**On the band gap, mean nearest-neighbour distance and density of crystals of space group P2_1/c**

The table below lists the band gap, mean nearest-neighbour distance and density of 10 crystals of space group P2_1/c, all calculated at the PBEsol level with VASP.

```
crystal  band gap (eV)  mean nearest-neighbour distance (Å)  density (g/cm³)
GeSnSe4           0.00                               2.5658            5.434
Pd2SiGe           0.00                               2.4526            8.567
VInSe4            0.00                               2.5074            6.328
AgO               0.00                               2.0418            7.750
Cu2BiS3           0.00                               2.2561            5.728
Ag2BiS3           0.37                               2.4242            6.186
Sn2SeS            0.55                               2.6726            5.840
Au2BiS3           0.65                               2.3613            8.351
PtI2              0.97                               2.5946            7.836
Na3BN2            1.68                               1.8974            2.182
```

In the series Cu2BiS3 0.00 eV, Ag2BiS3 0.37 eV, Au2BiS3 0.65 eV, only one element changes, moving down a group of the periodic table, and the band gap rises at each step. No evident connection between the density and the band gap emerges from these values.

It is usual for PBEsol to underestimate band gaps relative to measurement.